Crystals that contain sulfur, with calculated minimum direct gaps

Calculated data: minimum direct gaps of 9 crystals that contain sulfur. Method: PBE. Program: GPAW 26.7.0. The calculations use structures relaxed beforehand with LDA. Mean atomic mass does not depend on the calculations. The formula fixes it.

```json
[
  {"crystal": "CsNa5S6 (Amm2)", "minimum direct gap (eV)": 1.738, "mean atomic mass (u)": 36.69},
  {"crystal": "HgPbS2 (R3m)", "minimum direct gap (eV)": 1.066, "mean atomic mass (u)": 117.98},
  {"crystal": "ZrTiCd2S2O4 (I4mm)", "minimum direct gap (eV)": 1.012, "mean atomic mass (u)": 49.20},
  {"crystal": "ZnHgS2 (P3m1)", "minimum direct gap (eV)": 0.377, "mean atomic mass (u)": 82.52},
  {"crystal": "ZrTiSn2S2O4 (I4mm)", "minimum direct gap (eV)": 1.169, "mean atomic mass (u)": 50.46},
  {"crystal": "In2S3 (R-3)", "minimum direct gap (eV)": 0.891, "mean atomic mass (u)": 65.16},
  {"crystal": "RbNa5S6 (Amm2)", "minimum direct gap (eV)": 1.742, "mean atomic mass (u)": 32.73},
  {"crystal": "KNa5S6 (Amm2)", "minimum direct gap (eV)": 1.758, "mean atomic mass (u)": 28.87},
  {"crystal": "Sn4SeS7 (R3m)", "minimum direct gap (eV)": 0.913, "mean atomic mass (u)": 64.85}
]
```

The largest minimum direct gap is that of KNa5S6, at 1.758 eV. The smallest minimum direct gap is that of ZnHgS2, at 0.377 eV. There is a tendency here. Crystals with a larger minimum direct gap usually have a lower mean atomic mass.

An example that breaks the trend is HgPbS2, whose minimum direct gap of 1.066 eV is larger than the 0.891 eV of In2S3, but whose mean atomic mass of 117.98 u is higher than the 65.16 u of In2S3. Mean minimum direct gap: 1.746 eV for the 3 crystals that contain sodium, 0.905 eV for the rest.